Here we collect the lattice parameter a, density and formation energy of 6 crystals of space group P3m1 that contain nitrogen. The values come from calculations with LDA, run in GPAW.

```
crystal     a (Å)  density (g/cm³)  formation energy (eV/atom)
ScGaN2       3.35             4.72                       -1.28
AlBAsN       3.22             4.35                       -0.70
Hf3Mo3C2N4   2.96            11.64                       -0.93
AlB2PN2      2.95             3.19                       -0.80
AlGa5PN5     3.26             5.28                       -0.67
GaAlN2       3.14             4.75                       -1.19
```

Knowing the density of a crystal here says little about its lattice parameter a. In this table, the density of Hf3Mo3C2N4 is the highest, at 11.64 g/cm³. That of AlB2PN2 is the lowest, at 3.19 g/cm³.